## Volume per atom and formation energy: results for crystals of space group Pmm2 that contain silicon

For 19 crystals of space group Pmm2 that contain silicon, volume per atom and formation energy were calculated with PBE using VASP 6.6.1. The results are listed below.

| crystal | volume per atom (Å³) | formation energy (eV/atom) |
|---|---|---|
| ZrHfSiSnO8 | 12.29 | -2.72 |
| NiIrSi2 | 12.84 | -0.50 |
| TiV2MoSi8 | 13.76 | -0.31 |
| CoPtSiGe | 13.94 | -0.30 |
| RuMoSiGe | 14.06 | -0.19 |
| PdIrSi2 | 14.09 | -0.51 |
| PtIrSi2 | 14.29 | -0.55 |
| Ti2VWSi4 | 14.48 | -0.35 |
| Ti2VMoSi4 | 14.51 | -0.39 |
| Ti2TaVSi4 | 14.84 | -0.39 |
| Si5Ge2PbC4 | 14.90 | 0.43 |
| Si3SnPbC3 | 15.29 | 0.34 |
| Hf3Ti4NbSi8 | 15.90 | -0.46 |
| Hf2TiVSi4 | 15.96 | -0.39 |
| ZrHf2Ti4NbSi8 | 15.97 | -0.47 |
| ZrTiSi2 | 16.39 | -0.51 |
| Pt2SiGe | 17.38 | -0.37 |
| TiSiSnC | 17.63 | 0.42 |
| ZrHfSiGe | 18.62 | -0.52 |

At the top of the formation energy range is Si5Ge2PbC4 with 0.43 eV/atom. At the bottom is ZrHfSiSnO8 with -2.72 eV/atom. No clear link between formation energy and volume per atom appears in these data. Mean formation energy is 0.40 eV/atom for the 3 crystals that contain carbon and -0.56 eV/atom for the rest.